For 8 crystals that contain tin we calculated net spin moment per atom, formation energy and volume per atom with PBE, using VASP, and collected the results in the table.

| crystal | structure | net moment per atom (μB) | formation energy (eV/atom) | volume per atom (Å³) |
|---|---|---|---|---|
| MnAuSn | half-Heusler | 1.37 | -0.06 | 21.5 |
| LiLu4Mn3Sn4 | Cm | 0.56 | -0.35 | 21.3 |
| Hf5MnSn3 | P6_3/mcm | 0.01 | -0.32 | 20.8 |
| Ti5FeSn3 | P6_3/mcm | 0.00 | -0.35 | 17.9 |
| KNi3Sn3 | Pmmn | 0.00 | -0.08 | 19.7 |
| Cs2Mg5V2Sn | I4/mmm | 0.00 | 0.48 | 33.6 |
| La3Mn3Sn4 | Fdd2 | 0.00 | -0.27 | 26.0 |
| ScZr4Ni5Sn5 | R3m | 0.00 | -0.67 | 19.4 |

Crystals with a higher formation energy mostly have a larger volume per atom as well. The tendency does not hold for KNi3Sn3 and LiLu4Mn3Sn4. The formation energy of KNi3Sn3 is higher, at -0.08 eV/atom against -0.35 eV/atom, but its volume per atom is smaller: 19.7 Å³ against 21.3 Å³. No crystal here exceeds the formation energy of Cs2Mg5V2Sn, which is 0.48 eV/atom, and none falls below that of ScZr4Ni5Sn5, which is -0.67 eV/atom.